Here are the density of states near the Fermi level, change in volume per atom and distance to the site's neighbours of 14 point defects in crystals that contain phosphorus, as obtained from r2SCAN calculations with VASP 6.6.1.

\begin{tabular}{lrrrrr}
\hline
crystal & crystal structure & defect & DOS within 0.4 eV of the Fermi level (states/eV per atom) & change in volume (\%) & mean distance to neighbours (Å) \\
\hline
LaRu4P12 & Im-3 & Ir-doped, cell of 34 atoms & 0.18 & 0.1 & 2.384 \\
Ga3PN2 & P3m1 & Ge-doped, cell of 36 atoms & 0.10 & 0.7 & 1.912 \\
LiCo6P4 & P-6m2 & 25\% Te & 0.62 & 10.6 & 2.456 \\
Al2InPN2 & P3m1 & Ge-doped, cell of 24 atoms & 0.16 & 5.2 & 2.319 \\
Al2In2Sb3P & R3m & Si-doped, cell of 32 atoms & 0.14 & 0.0 & 2.555 \\
SrCuP & P6\_3/mmc & Si-doped, cell of 24 atoms & 0.14 & 1.2 & 2.371 \\
InBP2 & R3m & Pb-doped, cell of 28 atoms & 0.13 & 0.8 & 2.589 \\
MoP & WC type & Pb-doped, cell of 36 atoms & 0.42 & 3.5 & 2.662 \\
AlGaPN & Pmm2 & 12.5\% O & 0.07 & -2.7 & 2.284 \\
TiCrP & P-62m & Nb-doped, cell of 27 atoms & 0.65 & 2.5 & 2.698 \\
B7P3N4 & R3m & 8.33\% C & 0.03 & 0.1 & 1.663 \\
ZrNiP2 & P4/nmm & S-doped, cell of 32 atoms & 0.47 & 0.3 & 2.694 \\
GaB5As3P3 & P3m1 & Ge-doped, cell of 36 atoms & 0.12 & 3.4 & 2.331 \\
LiLaCdP2 & Pmmm & 25\% Ga & 0.26 & -1.1 & 2.746 \\
\hline
\end{tabular}

The distance to the site's neighbours ranges from 1.663 Å for B7P3N4 with 8.33% C up to 2.746 Å for LiLaCdP2 with 25% Ga. There is a tendency for the distance to the site's neighbours to be larger where the density of states near the Fermi level is higher. Ir-doped LaRu4P12 and Pb-doped InBP2 go against this: the density of states near the Fermi level of Ir-doped LaRu4P12 is higher (0.18 states/eV per atom against 0.13 states/eV per atom), yet its distance to the site's neighbours is smaller (2.384 Å against 2.589 Å). The mean distance to the site's neighbours is 2.044 Å among the 4 crystals that contain nitrogen and 2.549 Å among the others.